The table below contains 6 point defects in crystals that contain selenium. For each of them it gives the distance to the site's neighbours and change in volume per atom, which were calculated with rVV10 using the unnamed plane-wave code.

```
crystal     crystal structure                      defect  mean distance to neighbours (Å)  change in volume (%)
Ga8Se5S3                 P3m1  Sn-doped, cell of 48 atoms                           2.6968                   1.3
Zr2Sn2SeS7               P3m1                    14.3% Br                           2.8285                   1.2
WSe2                 P6_3/mmc  Rh-doped, cell of 24 atoms                           2.6088                   0.6
Ga3InTeSe3               P3m1  Sb-doped, cell of 32 atoms                           2.6521                   0.6
Ge8Se7S                    Pm  As-doped, cell of 32 atoms                           2.5982                  -0.8
SnSe2               CdI2 type  Ca-doped, cell of 27 atoms                           2.9011                  -0.8
```

In this table, the distance to the site's neighbours and the change in volume per atom show no clear relation to each other. The distance to the site's neighbours ranges from 2.5982 Å for As-doped Ge8Se7S to 2.9011 Å for Ca-doped SnSe2.